Band gaps of crystals that contain phosphorus from calculation

The following table gives calculated values of band gaps for 15 crystals that contain phosphorus. The calculations were carried out in VASP at the revTPSS level. As a preliminary step, the crystal structures had been relaxed with r2SCAN, and these structures were then used unchanged. No calculation was needed for the mean atomic mass, which is obtained directly from the chemical formula. Calculations of this kind do not show whether all of these crystals can actually be made, and some of them exist only on paper.

| crystal | structure | band gap (eV) | mean atomic mass (u) |
|---|---|---|---|
| K4ZnAsP | R3m | 1.04 | 46.8 |
| HgP4 | P2_1/c | 0.72 | 64.9 |
| AlInSbP | R3m | 0.27 | 73.6 |
| TaNb3PN3 | Pm | 0.00 | 66.6 |
| Ca3AsPO8 | R3m | 4.76 | 27.2 |
| AgPO3 | R-3 | 1.20 | 37.4 |
| InP | WC type | 0.00 | 72.9 |
| AlIn5As5P | Pm | 0.20 | 83.9 |
| Si2PN3 | P2_1 | 2.07 | 21.5 |
| In4SbP2N | P-4m2 | 0.00 | 82.1 |
| In4Sb2AsP | Pm | 0.00 | 101.1 |
| NbP | I4_1md | 0.00 | 61.9 |
| TaRe2WP4 | Amm2 | 0.00 | 107.6 |
| Zn2PbSbP | P4mm | 0.00 | 98.1 |
| Al2GaAs2P | Imm2 | 1.45 | 50.8 |

Crystals with a larger band gap tend to have a lower mean atomic mass, although the trend is not strict. One pair that departs from this trend is AlInSbP and NbP. Although the band gap of AlInSbP is larger (0.27 eV compared with 0.00 eV), its mean atomic mass of 73.6 u is higher than the 61.9 u found for NbP.